Calculated formation energy, density and mean nearest-neighbour distance of crystals that contain silicon

For 10 crystals that contain silicon, the formation energy, density and mean nearest-neighbour distance were calculated with MACE-MPA-0 using MACE, and the results are given below. The mean atomic mass requires no calculation beyond the formula itself.

```
crystal     structure  formation energy (eV/atom)  density (g/cm³)  mean atomic mass (u)  mean nearest-neighbour distance (Å)
CrWSi2Ge2        Amm2                      -0.095             8.73                    73                                 2.58
ErCo4Si         P-6m2                      -0.380             8.75                    72                                 2.45
CoPtRu2Si8       P4mm                      -0.384             6.37                    57                                 2.40
Co7SiGe          P3m1                      -0.125             8.50                    57                                 2.37
Ti4Si3Ge           R3                      -0.540             4.71                    44                                 2.60
NbSi2          P6_222                      -0.567             5.62                    50                                 2.59
PdPtSi2        Pmn2_1                      -0.630             9.93                    89                                 2.44
Zr2TiSiO8        Cmm2                      -3.140             4.78                    32                                 1.91
Y2Si3O9      P6_3/mcm                      -3.258             3.52                    29                                 1.73
SiO2             Cmcm                      -2.972             1.84                    20                                 1.62
```

Most crystals with a higher density also show a higher mean atomic mass, although the pattern is not strict. Against this tendency, ErCo4Si combines a higher density than CrWSi2Ge2 (8.75 g/cm³ against 8.73 g/cm³) with a mean atomic mass that is lower (72 u against 73 u). The density ranges from 1.84 g/cm³ for SiO2 to 9.93 g/cm³ for PdPtSi2. Averaged over the 3 crystals that contain oxygen, the density is 3.38 g/cm³, compared with 7.52 g/cm³ for the rest.